### Calculated mean nearest-neighbour distance and surface energy for films that contain antimony

This table holds mean nearest-neighbour distance and surface energy of 9 films that contain antimony. Each value is a PET-MAD-S 1.6 result from UPET.

```json
[
  {"crystal": "GaInSbP(11-20)", "crystal structure": "R3m", "film": "8.6 Å", "mean nearest-neighbour distance (Å)": 2.504, "surface energy (J/m²)": 0.349},
  {"crystal": "AuSb2(001)", "crystal structure": "Pa-3", "film": "10.2 Å", "mean nearest-neighbour distance (Å)": 2.723, "surface energy (J/m²)": 0.395},
  {"crystal": "GaIn4Sb5(100)", "crystal structure": "Imm2", "film": "4.6 Å", "mean nearest-neighbour distance (Å)": 2.726, "surface energy (J/m²)": 0.406},
  {"crystal": "AlIn2SbP2(11-20)", "crystal structure": "P-3m1", "film": "3.8 Å", "mean nearest-neighbour distance (Å)": 2.481, "surface energy (J/m²)": 0.409},
  {"crystal": "Al2InSb3(11-20)", "crystal structure": "P3m1", "film": "4.4 Å", "mean nearest-neighbour distance (Å)": 2.649, "surface energy (J/m²)": 0.488},
  {"crystal": "GaAlSb2(010)", "crystal structure": "Cm", "film": "8.4 Å", "mean nearest-neighbour distance (Å)": 2.778, "surface energy (J/m²)": 0.489},
  {"crystal": "In2SbAs(11-20)", "crystal structure": "R3m", "film": "6.7 Å", "mean nearest-neighbour distance (Å)": 2.680, "surface energy (J/m²)": 0.526},
  {"crystal": "LaCuSb2(100)", "crystal structure": "P4/nmm", "film": "8.7 Å", "mean nearest-neighbour distance (Å)": 2.785, "surface energy (J/m²)": 0.743},
  {"crystal": "BSb(110)", "crystal structure": "zinc blende", "film": "9.3 Å", "mean nearest-neighbour distance (Å)": 2.235, "surface energy (J/m²)": 1.381}
]
```

Across these crystals, mean nearest-neighbour distance does not follow surface energy in any clear way. 1.381 J/m² for BSb(110) is the highest surface energy listed. The lowest is 0.349 J/m², for GaInSbP(11-20).